# Shear modulus, elastic constant C11 and Debye temperature for a set of crystals of two elements

The values below are calculated, not measured. They give the shear modulus, elastic constant C11 and Debye temperature of 11 crystals of two elements, from PBE+D3(BJ) runs in Quantum ESPRESSO.

| crystal | structure | shear modulus (GPa) | C11 (GPa) | elastic Debye temperature (K) |
|---|---|---|---|---|
| AlN | wurtzite | 122.3 | 385.0 | 925.7 |
| InN | wurtzite | 52.3 | 205.8 | 368.7 |
| LuS | rock salt | 50.8 | 297.6 | 294.5 |
| LaS | rock salt | 42.8 | 220.5 | 311.0 |
| ZnO | wurtzite | 38.3 | 191.8 | 383.0 |
| ZnO | zinc blende | 37.6 | 161.9 | 379.8 |
| InP | zinc blende | 31.3 | 91.8 | 290.0 |
| InAs | zinc blende | 25.5 | 75.8 | 233.7 |
| BaCl2 | P-62m | 15.2 | 57.5 | 212.1 |
| CaCl2 | fluorite | 14.6 | 94.7 | 278.1 |
| SrCl2 | fluorite | 14.5 | 71.9 | 236.2 |

As a rule, the Debye temperature is higher where the elastic constant C11 is higher. The rule does not always hold. ZnO (wurtzite) and LuS are a counterexample. With 297.6 GPa against 191.8 GPa, LuS has the higher elastic constant C11. But its Debye temperature is lower: 294.5 K, against 383.0 K for ZnO (wurtzite). Of all crystals here, AlN has the highest Debye temperature. Its value is 925.7 K. The lowest Debye temperature belongs to BaCl2, with 212.1 K.